### Computed bulk modulus and Debye temperature of crystals of space group Pmm2

The bulk modulus and Debye temperature of 15 crystals of space group Pmm2 were determined by PET-OMAD-S calculations in UPET 0.3.1 and are presented below.

\begin{tabular}{lrr}
\hline
crystal & bulk modulus (GPa) & elastic Debye temperature (K) \\
\hline
HfTa2MoC4 & 288 & 505.9 \\
Ti2NbMoSi4 & 161 & 473.7 \\
Al8CuRuMo2 & 110 & 445.7 \\
Ta2ReMoP4 & 217 & 429.3 \\
TiVGe2 & 143 & 391.9 \\
TiTa2NbSi4 & 166 & 382.9 \\
InBAsP & 89 & 349.4 \\
GaCu6Ge & 130 & 331.1 \\
Si2SnC & 103 & 328.0 \\
NbWSiGe & 175 & 327.6 \\
Al4Sb3P & 56 & 305.0 \\
HfNbSiGe & 135 & 266.7 \\
In2SbAs & 46 & 201.0 \\
Ca3SbAs & 30 & 197.7 \\
CdHgTeSe & 45 & 145.1 \\
\hline
\end{tabular}

With some exceptions, the crystals with a higher Debye temperature also show a higher bulk modulus. One departure from the trend concerns Al8CuRuMo2 and NbWSiGe: the Debye temperature of Al8CuRuMo2 is higher (445.7 K versus 327.6 K), yet its bulk modulus (110 GPa) is lower than that of NbWSiGe (175 GPa). The highest Debye temperature in the table, 505.9 K, belongs to HfTa2MoC4, and the lowest, 145.1 K, to CdHgTeSe. Calculations of this sort leave open whether all the crystals can be produced, as some of them have not been realised beyond theory.